Results for crystals that contain barium: maximum zone-centre phonon frequency without LO shift, band gap and elastic constant C12

Below are 9 crystals that contain barium with their maximum zone-centre phonon frequency without LO shift, band gap and elastic constant C12, as calculated in the unnamed plane-wave code with HSE06.

| crystal | structure | max. phonon at Γ, no LO shift (cm⁻¹) | band gap (eV) | C12 (GPa) |
|---|---|---|---|---|
| BaMgGa3 | I-4m2 | 227.73 | 0.00 | 28.8 |
| BaAuSi2Ge | I4mm | 308.80 | 0.00 | 46.3 |
| BaMgAl3 | I-4m2 | 316.37 | 0.00 | 27.5 |
| Ba6SiGeO2 | P4/mmm | 322.01 | 0.00 | 21.8 |
| BaMgSi3 | I-4m2 | 333.49 | 0.00 | 38.5 |
| KBaV2O6 | Fm-3m | 730.11 | 0.00 | 129.2 |
| Ba2TiTaO6 | Fm-3m | 743.70 | 0.00 | 112.7 |
| Ba2TaGaO6 | Fm-3m | 806.85 | 5.58 | 131.8 |
| KBaTa2O6 | Fm-3m | 821.59 | 0.00 | 102.2 |

- Ba2TaGaO6 comes out with the highest elastic constant C12, at 131.8 GPa, while Ba6SiGeO2 has the lowest elastic constant C12, at 21.8 GPa.
- There is a rough trend that the elastic constant C12 is higher where the maximum zone-centre phonon frequency without LO shift is higher.
- The trend breaks for Ba6SiGeO2 and BaMgGa3. Ba6SiGeO2 has a maximum zone-centre phonon frequency without LO shift of 322.01 cm⁻¹ and BaMgGa3 one of 227.73 cm⁻¹, yet the elastic constant C12 is 21.8 GPa for Ba6SiGeO2 and 28.8 GPa for BaMgGa3, so lower for Ba6SiGeO2.
- KBaTa2O6 and KBaV2O6 also go against the trend: the maximum zone-centre phonon frequency without LO shift of KBaTa2O6 is higher (821.59 cm⁻¹ against 730.11 cm⁻¹), yet its elastic constant C12 is lower (102.2 GPa against 129.2 GPa).